Values of band gaps in crystals of space group P3m1

Calculated band gaps (method PW91, code Quantum ESPRESSO) are tabulated for 9 crystals of space group P3m1. The crystal structures had been relaxed beforehand with PBEsol. No calculation is involved in the mean atomic mass. It is fixed by the formula.

\begin{tabular}{lrr}
\hline
crystal & mean atomic mass (u) & band gap (eV) \\
\hline
HfTa3Nb2N6 & 82.60 & 0.000 \\
HgPbBi2 & 206.44 & 0.000 \\
Zr3HfNb2N6 & 60.17 & 0.000 \\
SiGe5 & 65.21 & 0.244 \\
TiSiC2 & 24.99 & 1.177 \\
ScInN2 & 46.95 & 1.474 \\
ScBN2 & 20.95 & 1.997 \\
ScGaN2 & 35.67 & 2.216 \\
ScAlN2 & 24.99 & 3.294 \\
\hline
\end{tabular}

Where the band gap is larger, the mean atomic mass is usually lower. The trend does not hold for ScGaN2 compared with TiSiC2. With a band gap of 2.216 eV against 1.177 eV, ScGaN2 still has the higher mean atomic mass, 35.67 u against 24.99 u. Within one group, the band gap follows no monotonic course along the series ScBN2 1.997 eV, ScAlN2 3.294 eV, ScGaN2 2.216 eV, ScInN2 1.474 eV.

With PW91, calculated band gaps usually come out smaller than measured.